## Crystals that contain tellurium: calculated band gaps

We calculated the band gaps of 13 crystals that contain tellurium with PBEsol in GPAW 26.7.0. The table gives the values. Structural relaxation had been carried out earlier with r2SCAN, and the relaxed structures were used as given. The mean atomic mass was derived from the formula of each crystal rather than calculated.

| crystal | mean atomic mass (u) | band gap (eV) |
|---|---|---|
| Ge2TeSe (Cm) | 87.96 | 0.45 |
| Cd4HgTe5 (Imm2) | 128.82 | 0.27 |
| ZnCdTe2 (Pmn2_1) | 108.25 | 0.74 |
| ZnCd3HgTe4Se (C222) | 119.26 | 0.25 |
| In3Ge2BiTe8 (Pm) | 122.82 | 0.00 |
| CdSnTeSe (P4/mmm) | 109.42 | 0.00 |
| ZnBeTeSe (Pmm2) | 70.24 | 1.46 |
| WSnTe4 (Imma) | 135.49 | 0.00 |
| Mg3Be2CdTe6 (Cm) | 80.75 | 1.91 |
| Sb4TeSO4 (Cmmm) | 71.07 | 0.00 |
| SnPbTeSe (P4/mmm) | 133.12 | 0.00 |
| TeSeO4 (Ima2) | 45.09 | 2.83 |
| NbTe (NiAs type) | 110.25 | 0.00 |

Splitting the table gave a mean band gap of 0.00 eV for the 3 crystals that contain tin and of 0.79 eV for the rest. The band gap and the mean atomic mass mostly ran in opposite directions: crystals with a larger band gap generally showed a lower mean atomic mass. Against this tendency, Cd4HgTe5 had a larger band gap than Sb4TeSO4 (0.27 eV against 0.00 eV) but a mean atomic mass that was higher (128.82 u against 71.07 u).